The Fermi velocity, density and mean nearest-neighbour distance below were calculated for 11 crystals that contain titanium with PBE, using SIESTA 5.4.2.

```
crystal    structure  mean Fermi velocity (×10⁵ m/s)  density (g/cm³)  mean nearest-neighbour distance (Å)
TiNi            Cmcm                           2.116              6.4                                2.544
TiPt3     Cu3Au type                           2.797             17.1                                2.789
Ti2AlCu         Cmmm                           2.872              5.0                                2.731
HfTi       CsCl type                           2.891              9.5                                2.948
Ti2ZnPt         P4mm                           3.190              9.4                                2.706
TiAlPtRu        P4mm                           3.339             10.4                                2.658
TiTaRu2      Heusler                           3.351             11.6                                2.715
LiTiO2          R-3m                           4.137              3.9                                2.083
TiVC2         P4/mmm                           4.247              5.3                                2.117
TiMo2           Fmmm                           4.509              8.3                                2.705
TiTaMo2      Heusler                           4.845             10.6                                2.776
```

Of all entries, TiTaMo2 has the highest Fermi velocity (4.845 ×10⁵ m/s) and TiNi the lowest (2.116 ×10⁵ m/s). Sorting by Fermi velocity leaves the mean nearest-neighbour distance without a clear pattern.